## Band gaps of crystals of space group Pm that contain oxygen

Here are calculated band gaps for 13 crystals of space group Pm that contain oxygen. The calculations were done with HSE06@PBE in GPAW. Structure relaxation was done earlier with PBEsol, and I kept those structures here. The mean atomic mass needs no calculation and follows directly from each formula. Not every crystal here is known to be makeable. Calculations like these don't answer that question, and some of the crystals exist only on paper.

```
crystal       mean atomic mass (u)  band gap (eV)
Na2PNO6                       18.7          5.203
La2LuYO6                      63.8          5.336
AlGa3O6                       33.2          3.934
Rb2PNO6                       31.2          5.090
TaNbAs2O8                     46.0          3.294
Li4Hg2SiGeO8                  41.1          2.901
AlGaIn2O6                     42.2          2.774
K2IClO6                       33.7          4.976
Lu3YO6                        71.0          5.963
Cs2PNO6                       40.7          5.091
K2H2SO                        21.4          4.616
K2PNO6                        21.9          5.192
ZrHfGe2O8                     45.2          5.697
```

Between band gap and mean atomic mass there is no clear pattern in this table. Band gap ranges from 2.774 eV for AlGaIn2O6 up to 5.963 eV for Lu3YO6. The band gap along Na2PNO6 5.203 eV, K2PNO6 5.192 eV, Rb2PNO6 5.090 eV, Cs2PNO6 5.091 eV, where one element moves down its group, goes up at some steps and down at others.